**Density and lattice parameter a across crystals with the rock-salt structure**

For 11 crystals with the rock-salt structure, the density and lattice parameter a given below were calculated at the PW91 level using VASP.

\begin{tabular}{lrr}
\hline
crystal & density (g/cm³) & a (Å) \\
\hline
KBr & 2.62 & 6.70 \\
InTe & 6.46 & 6.29 \\
CdO & 7.83 & 4.78 \\
ScS & 3.59 & 5.22 \\
PbTe & 7.86 & 6.56 \\
KI & 2.97 & 7.19 \\
PbSe & 7.92 & 6.22 \\
AlCl & 1.84 & 6.08 \\
LaTe & 6.48 & 6.49 \\
PbS & 7.34 & 6.01 \\
BaS & 4.19 & 6.45 \\
\hline
\end{tabular}

For these crystals, density and lattice parameter a vary largely independently of one another. Of the crystals listed, 3 contain lead. Their mean density is 7.71 g/cm³, while that of the others is 4.50 g/cm³. A slight overestimate of volume is typical of PW91, and the densities are accordingly somewhat lower than measured.